# Maximum atomic spin moment and distance to the site's neighbours of selenium-doped crystals

This table records the calculated maximum atomic spin moment and distance to the site's neighbours for 11 selenium-doped crystals. All calculations were done with r2SCAN in VASP 6.6.1.

| crystal | crystal structure | defect | max. spin moment of an atom (μB) | mean distance to neighbours (Å) |
|---|---|---|---|---|
| Cs2IF | P4/mbm | Se-doped, cell of 32 atoms | 0.491 | 4.10 |
| Cs3RbBr4 | Im-3m | Se-doped, cell of 32 atoms | 0.495 | 3.73 |
| SrClF | P4/nmm | Se-doped, cell of 24 atoms | 0.505 | 3.31 |
| BaI2 | P-62m | Se-doped, cell of 27 atoms | 0.424 | 3.29 |
| KNa3I4 | Pm-3m | Se-doped, cell of 32 atoms | 0.449 | 3.19 |
| Na3ClO | Pm-3m | Se-doped, cell of 40 atoms | 0.135 | 3.09 |
| NaCl | rock salt | Se-doped, cell of 32 atoms | 0.486 | 2.90 |
| CdCl2 | – | Se-doped, sheet, cell of 36 atoms | 0.487 | 2.69 |
| CaF2 | fluorite | Se-doped, cell of 24 atoms | 0.483 | 2.64 |
| K2OsBr6 | Fm-3m | Se-doped, cell of 36 atoms | 1.567 | 2.24 |
| SiN2 | Pa-3 | Se-doped, cell of 24 atoms | 0.303 | 1.99 |

No clear connection between the maximum atomic spin moment and the distance to the site's neighbours was found in this set. We compared the 3 crystals that contain iodine with the rest: their mean distance to the site's neighbours was 3.53 Å, compared with 2.82 Å for the others.